Calculated with PBE in CP2K, the volume per atom, density of states near the Fermi level, density and formation energy of 15 crystals that contain ruthenium are set out below.

```
crystal	structure	volume per atom (Å³)	DOS within 0.2 eV of the Fermi level (states/eV per atom)	density (g/cm³)	formation energy (eV/atom)
Sr2NbRuO6	C2/m	12.98	0.33	5.95	-2.417
PdRu3SiGe3	Pm	15.16	0.48	8.98	-0.313
TaRu3	Cu3Au type	14.75	1.12	13.62	-0.198
AlRuMo2	Heusler	15.22	1.31	8.73	0.172
ZrRuPb2O6	Pmm2	13.94	0.28	8.37	-1.640
HfNiRuSi2	I-4m2	14.54	0.46	9.01	-0.719
RuSi	WC type	13.57	0.61	7.90	-0.459
IrRuSi4	R-3m	15.32	0.41	7.33	-0.350
CuRu	WC type	13.30	1.29	10.28	0.325
RuSb4	P2_1/c	26.21	0.50	7.45	0.040
NbRu	P4/mmm	15.98	1.19	10.08	-0.177
TaRu2	cubic Laves	15.67	1.23	13.53	-0.044
Ru2Mo	cubic Laves	15.18	1.42	10.87	0.323
TiRuPb2O6	I4/m	12.64	0.59	8.66	-1.630
NbRu	R-3m	16.15	1.30	9.97	0.065
```

The values of density of states near the Fermi level span the interval between ZrRuPb2O6, with 0.28 states/eV per atom, and Ru2Mo, with 1.42 states/eV per atom. Crystals with a higher density of states near the Fermi level tend to have a higher formation energy as well.

TaRu3 is an exception: its density of states near the Fermi level is higher than that of RuSb4 (1.12 states/eV per atom against 0.50 states/eV per atom), yet its formation energy is lower (-0.198 eV/atom against 0.040 eV/atom). Of the crystals listed, 3 contain oxygen. Their mean density of states near the Fermi level is 0.40 states/eV per atom, compared with 0.94 states/eV per atom for the others.